### Computed values for films with (11-20) faces: density of states near the Fermi level, work function and mean nearest-neighbour distance

Below, 14 films with (11-20) faces are compared by their density of states near the Fermi level, work function and mean nearest-neighbour distance, each calculated with r2SCAN as implemented in VASP 6.6.1.

```
crystal           crystal structure   film  DOS within 0.2 eV of the Fermi level (states/eV per atom)  work function (eV)  mean nearest-neighbour distance (Å)
Lu(11-20)                       hcp  6.9 Å                                                       1.74               3.091                               3.3159
TaNbC(11-20)                   P3m1  6.2 Å                                                       0.85               3.427                               2.1096
Nb2C(11-20)               CdI2 type  4.7 Å                                                       0.79               3.325                               2.0947
TaWN2(11-20)                  P-6m2  4.3 Å                                                       0.69               4.033                               2.1010
MgReN2(11-20)              P6_3/mmc  7.2 Å                                                       0.51               4.332                               2.0428
CaSi2(11-20)                   R-3m  3.9 Å                                                       0.46               3.631                               2.5073
HfNbC2(11-20)                 P-6m2  8.0 Å                                                       0.46               3.724                               2.1681
NbP(11-20)                  WC type  8.2 Å                                                       0.46               3.999                               2.4869
TiAlN2(11-20)                  R-3m  8.7 Å                                                       0.42               3.833                               1.9923
Zr2Ti2C3N(11-20)               R-3m  4.7 Å                                                       0.35               3.572                               2.1516
Si3Ge2C(11-20)                 P3m1  5.5 Å                                                       0.35               5.034                               2.1412
TaAlSiC(11-20)                  R3m  9.1 Å                                                       0.31               4.098                               2.1538
CuAg(11-20)                    R-3m  9.6 Å                                                       0.28               4.121                               2.6047
Si3Ge4C(11-20)                 P3m1  5.6 Å                                                       0.22               4.845                               2.2231
```

Looking down the table, the crystals with a larger work function mostly show a lower density of states near the Fermi level. Still, there are departures from the trend, such as MgReN2(11-20) and Zr2Ti2C3N(11-20). Here MgReN2(11-20) has the larger work function, at 4.332 eV against 3.572 eV, while its density of states near the Fermi level is higher, at 0.51 states/eV per atom against 0.35 states/eV per atom. At one end of the range sits Lu(11-20), with a density of states near the Fermi level of 1.74 states/eV per atom. At the other end is Si3Ge4C(11-20), with 0.22 states/eV per atom.